**Computed density of states near the Fermi level and formation energy for crystals of space group P4/mmm**

The values in the table are the density of states near the Fermi level and formation energy of 17 crystals of space group P4/mmm, each calculated with PBE in VASP. These results did not reveal which crystals could be made in practice. Some of them existed only on paper.

| crystal | DOS within 0.2 eV of the Fermi level (states/eV per atom) | formation energy (eV/atom) |
|---|---|---|
| KLaTa2O6 | 0.29 | -2.79 |
| SrFeO2 | 0.51 | -1.94 |
| Ba2FeNiO6 | 0.71 | -1.65 |
| ZrVN2 | 0.73 | -1.26 |
| SrFeNO2 | 0.45 | -1.20 |
| LiHF2 | 0.70 | -0.62 |
| ZrSiN2 | 0.41 | -0.53 |
| Ti2TaNbRu4 | 0.73 | -0.51 |
| Al2CuRu | 0.31 | -0.51 |
| HfAl | 0.74 | -0.35 |
| Cd4Te2SeS | 0.27 | -0.32 |
| TiCo6Mo | 0.98 | -0.16 |
| AlCo2Cu | 1.25 | -0.12 |
| Mn6GaCdC2 | 0.82 | -0.07 |
| Mn3Zn2Ga | 0.67 | -0.02 |
| Fe6NiPt | 0.92 | -0.02 |
| AgAuO | 0.24 | 0.21 |

In this table, the formation energy and the density of states near the Fermi level showed no clear relation to each other. The formation energy ranged from -2.79 eV/atom for KLaTa2O6 to 0.21 eV/atom for AgAuO.